This table records the calculated band gap and elastic constant C33 for 13 crystals that contain gallium. All calculations were done with PBEsol in SIESTA 5.4.2.

| crystal | structure | band gap (eV) | C33 (GPa) |
|---|---|---|---|
| LiGaSe2 | I-42d | 2.12 | 56.3 |
| GaInTe2 | I4/mcm | 0.00 | 70.9 |
| Ga2GeSe | I-42d | 0.30 | 81.0 |
| Al2GaSb3 | I-4m2 | 0.74 | 81.4 |
| GaCuSe2 | I-42d | 0.17 | 90.3 |
| GaTlCu2S4 | I-42m | 0.00 | 92.2 |
| Ga2SiSe | I-42d | 0.97 | 92.8 |
| GaCu2BS4 | I-42m | 0.72 | 144.0 |
| GaBiO3 | P6_3/mmc | 1.35 | 214.1 |
| GaBP2 | P-4m2 | 0.24 | 224.6 |
| Ga2CO | P-6m2 | 0.00 | 236.3 |
| GaCuS2 | R-3m | 0.52 | 285.4 |
| ScGaCu2O4 | P-3m1 | 1.02 | 450.6 |

Comparing the band gap with the elastic constant C33 gave no clear pattern for the crystals in the table. We compared the 3 crystals that contain oxygen with the rest: their mean elastic constant C33 was 300.3 GPa, compared with 121.9 GPa for the others.